So what's in the table: 12 crystals of space group P4/mmm, with shear modulus and longitudinal speed of sound for each, worked out using PBEsol in VASP 6.6.1.

```
crystal    shear modulus (GPa)  longitudinal speed of sound (km/s)
LuTiN2                  178.19                                 7.1
AlRu2Si                 136.67                                 7.2
VIr                     134.08                                 5.7
Sr2TaAlO6               118.49                                 7.2
AlCuIr2                 107.64                                 5.2
TiIn                     62.11                                 5.1
CaZrSeO2                 58.69                                 6.5
NiAg2Rh                  57.80                                 4.8
NiCu2Ag                  54.30                                 4.9
HgPt                     40.37                                 3.5
CsSnICl2                  9.49                                 3.0
CsPbBr2Cl                 9.13                                 2.8
```

The highest shear modulus in the table belongs to LuTiN2, at 178.19 GPa, and the lowest to CsPbBr2Cl, at 9.13 GPa. Roughly speaking, crystals with a higher shear modulus tend to have a higher longitudinal speed of sound too. One exception is AlCuIr2 against CaZrSeO2: AlCuIr2 has the higher shear modulus (107.64 GPa versus 58.69 GPa), but its longitudinal speed of sound is lower, 5.2 km/s versus 6.5 km/s.